Tabulated change in volume per atom, maximum gap near the Fermi level, substitution energy and distance to the site's neighbours of point defects in crystals that contain silicon

Calculations with PBEsol, carried out in VASP, provide the change in volume per atom, maximum gap near the Fermi level, substitution energy and distance to the site's neighbours of the 9 point defects in crystals that contain silicon listed below.

| crystal | crystal structure | defect | change in volume (%) | max. gap near the Fermi level (eV) | substitution energy (eV) | mean distance to neighbours (Å) |
|---|---|---|---|---|---|---|
| RuSi | P2_13 | Al-doped, cell of 32 atoms | 0.280 | 0.2 | 0.2 | 2.71 |
| MgZnSi2O6 | R3 | Ga-doped, cell of 40 atoms | 1.687 | 3.5 | 1.8 | 1.99 |
| Y2Si2O7 | C2/m | Al-doped, cell of 33 atoms | 1.599 | 4.7 | 2.7 | 1.75 |
| TiSiC2 | P3m1 | Sc-doped, cell of 36 atoms | 1.091 | 0.5 | 1.1 | 2.16 |
| Si5Sn | I-4m2 | Bi-doped, cell of 30 atoms | 0.393 | 0.2 | 1.0 | 2.65 |
| MgSiN2 | R-3m | Li-doped, cell of 28 atoms | −0.709 | 4.5 | 1.5 | 2.17 |
| Si4SnC5 | P3m1 | Sc-doped, cell of 40 atoms | −0.677 | 1.1 | −1.2 | 2.12 |
| Si3Ge3N8 | Imm2 | B-doped, cell of 28 atoms | −1.335 | 1.5 | 1.3 | 1.99 |
| SiGe | zinc blende | B-doped, cell of 32 atoms | −2.713 | 0.4 | 0.8 | 2.12 |

A tendency is apparent: where the substitution energy is higher, the maximum gap near the Fermi level is usually larger as well. The tendency is not followed by Bi-doped Si5Sn and Sc-doped Si4SnC5. Here Bi-doped Si5Sn has the higher substitution energy, 1.0 eV compared with −1.2 eV, while its maximum gap near the Fermi level of 0.2 eV is smaller than the value of 1.1 eV for Sc-doped Si4SnC5. The defects are treated as neutral, and the energies are referenced to the pure elements as the source and sink of atoms.